Table of volume per atom and density for crystals of space group P3m1 that contain selenium

Calculations with PET-MAD-S 1.6 in UPET 0.3.1 were carried out for 8 crystals of space group P3m1 that contain selenium, and the resulting volume per atom and density are collected in the table. Unlike the other columns, the mean atomic mass is taken from the formula rather than from the calculations.

```
crystal,volume per atom (Å³),mean atomic mass (u),density (g/cm³)
Mg2Zn2Se3S,23.65,56.04,3.93
MgGeSe2,26.38,63.72,4.01
MgZn5Se3S3,21.68,57.02,4.37
MgCd5Se3S3,26.58,76.62,4.79
MgCd2Se3,27.98,81.01,4.81
MgCd5Se6,28.41,88.35,5.16
ZnCd2Se3,26.73,87.85,5.46
MgHg5Se3S3,27.34,113.36,6.89
```

Of all entries, MgHg5Se3S3 has the highest density, at 6.89 g/cm³, while Mg2Zn2Se3S has the lowest density, at 3.93 g/cm³. A higher mean atomic mass mostly goes together with a higher density in this table. An exception is found for MgGeSe2 and MgZn5Se3S3: MgGeSe2 has the higher mean atomic mass of the two (63.72 u against 57.02 u), yet its density is lower (4.01 g/cm³ against 4.37 g/cm³). Density is mean atomic mass divided by volume per atom. The atoms of MgGeSe2 are heavier, but each takes up more room (26.38 Å³ compared with 21.68 Å³ for MgZn5Se3S3), and this is why MgGeSe2 ends up the less dense of the two. A steady increase in density is seen when one element is replaced by the next one down its group: MgZn5Se3S3 4.37 g/cm³, MgCd5Se3S3 4.79 g/cm³, MgHg5Se3S3 6.89 g/cm³.